### Effective electron mass and band gap of crystals of two elements

Below are 8 crystals of two elements with their effective electron mass and band gap. Each value was calculated in VASP with MVS. The structures used here come from an earlier relaxation with HSE06+D3.

| crystal | structure | electron mass (mₑ) | band gap (eV) |
|---|---|---|---|
| WS2 | P6_3/mmc | 0.55 | 1.289 |
| MoSe2 | P6_3/mmc | 0.58 | 1.022 |
| SnSe2 | P6_3mc | 0.36 | 1.444 |
| PbO | Pbcm | 0.36 | 2.666 |
| CO2 | rutile | 0.70 | 7.828 |
| SnS2 | P6_3mc | 0.44 | 2.240 |
| GaSe | P-6m2 | 0.51 | 2.051 |
| BaO | rock salt | 0.51 | 2.436 |

The band gap does not follow the effective electron mass in any clear way in these data. Among these crystals, the band gap of CO2 is largest, at 7.828 eV. The band gap of MoSe2 is smallest, at 1.022 eV.